Calculated minimum direct gaps for crystals of three elements

Calculated here with WC in Elk: minimum direct gaps of 8 crystals of three elements, one row per crystal. For the structures, a prior PBE relaxation was used. Unlike the other columns, the mean atomic mass was not obtained from the calculations. It follows from the formula.

| crystal | minimum direct gap (eV) | mean atomic mass (u) |
|---|---|---|
| Cs2SnI6 (Fm-3m) | 0.20 | 127 |
| YIn2N3 (Immm) | 0.46 | 60 |
| GeSnTe2 (R3m) | 0.53 | 112 |
| ScNiSb (half-Heusler) | 1.24 | 75 |
| Al3As2P (I-4m2) | 1.74 | 44 |
| SiSnC2 (P6_3mc) | 2.05 | 43 |
| Na3CuI4 (P-43m) | 2.14 | 80 |
| Na2WO4 (spinel) | 4.82 | 42 |

Set side by side, mean atomic mass and minimum direct gap mostly run against each other, a higher mean atomic mass going with a smaller minimum direct gap. An exception is Na3CuI4 against YIn2N3. Its mean atomic mass is higher (80 u against 60 u), yet its minimum direct gap is larger (2.14 eV against 0.46 eV). Na2WO4 has the largest minimum direct gap of the set, 4.82 eV, while the smallest minimum direct gap is that of Cs2SnI6, 0.20 eV.